Calculated maximum zone-centre phonon frequency without LO shift, bulk modulus and Young's modulus for 12 crystals of space group Pm follow. Method: PET-OMAD-S, program: UPET.

| crystal | max. phonon at Γ, no LO shift (cm⁻¹) | bulk modulus (GPa) | Young's modulus (GPa) |
|---|---|---|---|
| Hg6Sn2TeSe7 | 167.3 | 41.6 | 43.3 |
| Cd2Pb6Se5S3 | 199.7 | 54.9 | 55.9 |
| TaNbAs2 | 289.4 | 152.3 | 115.7 |
| ZrTi3Si2Ge2 | 432.2 | 135.0 | 205.4 |
| Ti3NbSi4 | 453.3 | 151.6 | 246.3 |
| Ti3TaSi4 | 459.7 | 156.5 | 251.3 |
| Ti3VSi4 | 469.5 | 152.5 | 245.4 |
| Zr3TiNb2N6 | 611.3 | 255.3 | 329.7 |
| Sc2ZnSnN4 | 657.3 | 137.7 | 126.4 |
| Si4GeSn2C5 | 816.2 | 145.8 | 252.7 |
| HfTiSi4N8 | 1035.9 | 170.2 | 189.9 |
| AlB5Sb3N3 | 1276.8 | 75.9 | 80.3 |

Young's modulus is highest for Zr3TiNb2N6, at 329.7 GPa, and lowest for Hg6Sn2TeSe7, at 43.3 GPa. Crystals with a higher Young's modulus mostly have a higher bulk modulus as well. An exception: Si4GeSn2C5 has a higher Young's modulus than HfTiSi4N8 (252.7 GPa, 189.9 GPa), while its bulk modulus of 145.8 GPa is lower than the 170.2 GPa of HfTiSi4N8. A further case runs against the trend. TaNbAs2 has a Young's modulus of 115.7 GPa and a bulk modulus of 152.3 GPa, while ZrTi3Si2Ge2 has 205.4 GPa and 135.0 GPa, so ZrTi3Si2Ge2 has the higher Young's modulus of the two, yet its bulk modulus is lower. For the 6 crystals that contain titanium, the mean Young's modulus comes to 244.7 GPa. The other crystals give 112.4 GPa. Some of these crystals exist only on paper. The calculations do not show which of them can be made.